Calculations with PBEsol in VASP provided the density of states near the Fermi level and distance to the site's neighbours of 12 point defects in crystals that contain selenium, which are summarized in the table below.

```
crystal      crystal structure                      defect  DOS within 0.4 eV of the Fermi level (states/eV per atom)  mean distance to neighbours (Å)
SnSb2Te2Se2               R-3m  Bi-doped, cell of 28 atoms                                                       0.44                             2.96
GaCuSe2                   P3m1  Sn-doped, cell of 36 atoms                                                       0.16                             2.90
Mg2CdSnSe4              P4/mmm                    6.25% Cl                                                       0.11                             2.89
PtSnSe4                      –             16.7% Bi, sheet                                                       0.12                             2.82
TiSnSe2S2                    –               25% Bi, sheet                                                       0.22                             2.79
HfSnSe2S2                    –               25% Cl, sheet                                                       0.18                             2.75
OsSe2                     Pa-3  Br-doped, cell of 24 atoms                                                       0.11                             2.57
Mg2Mn3AlSe8               R-3m  Ga-doped, cell of 28 atoms                                                       0.42                             2.47
CuSe2                     Pa-3                     12.5% S                                                       0.56                             2.39
TlMo6Se8                   R-3   S-doped, cell of 30 atoms                                                       0.53                             2.37
NiSe2                     Pa-3   S-doped, cell of 24 atoms                                                       0.60                             2.36
In2Fe2SeC                 P4mm   S-doped, cell of 24 atoms                                                       0.57                             2.19
```

- Of all entries, S-doped In2Fe2SeC shows the smallest distance to the site's neighbours, 2.19 Å, and Bi-doped SnSb2Te2Se2 the largest, 2.96 Å.
- The distance to the site's neighbours and the density of states near the Fermi level tend to move in opposite directions: a larger distance to the site's neighbours usually comes with a lower density of states near the Fermi level.
- Against this trend, Bi-doped SnSb2Te2Se2 has a larger distance to the site's neighbours than Br-doped OsSe2 (2.96 Å versus 2.57 Å), and still the density of states near the Fermi level of Bi-doped SnSb2Te2Se2 is higher: 0.44 states/eV per atom against 0.11 states/eV per atom.
- The mean distance to the site's neighbours is 2.46 Å for the crystals outside the group of 5 that contain tin, and 2.84 Å within that group.